# Ionisation energy and surface energy across films with (110) faces

For 18 films with (110) faces, ionisation energy and surface energy were calculated with r2SCAN+D3(BJ) using the unnamed code. The results are tabulated below.

| crystal | crystal structure | film | ionisation energy (eV) | surface energy (J/m²) |
|---|---|---|---|---|
| LiZnP(110) | half-Heusler | 6.1 Å | 4.3 | 0.934 |
| SrCaSbI(110) | P4/mmm | 13.2 Å | 3.7 | 0.363 |
| LaSO(110) | Cmce | 10.7 Å | 3.8 | 1.158 |
| Hf2InPt2Sb(110) | I-42d | 4.5 Å | 4.1 | 1.944 |
| MgHgTe2(110) | I-42d | 9.1 Å | 5.6 | 0.356 |
| SnO2(110) | rutile | 10.2 Å | 7.6 | 1.581 |
| ThGeO4(110) | I4_1/amd | 12.8 Å | 7.3 | 1.339 |
| Li2ClF(110) | P4/mmm | 16.5 Å | 7.9 | -0.097 |
| HfO2(110) | P2_1/c | 3.6 Å | 6.7 | 1.488 |
| IrO2(110) | I4_1/amd | 5.5 Å | 5.8 | 1.895 |
| Sr2SnO4(110) | Cmce | 7.8 Å | 5.1 | 1.442 |
| BeSnP2(110) | I-42d | 7.6 Å | 5.5 | 1.165 |
| CdF2(110) | fluorite | 15.2 Å | 7.6 | 0.819 |
| ZnO(110) | P4_2/mnm | 5.9 Å | 6.6 | 1.247 |
| GaAlP2(110) | I-42d | 9.6 Å | 5.8 | 1.144 |
| ZnCN2(110) | I-42d | 12.4 Å | 6.3 | 0.523 |
| SiO2(110) | rutile | 8.9 Å | 8.1 | 1.813 |
| Mg2V2O7(110) | C2/m | 10.1 Å | 7.9 | 0.815 |

No clear link between the ionisation energy and the surface energy appears here. SiO2(110) has the highest ionisation energy in the table, 8.1 eV. The lowest ionisation energy, 3.7 eV, belongs to SrCaSbI(110).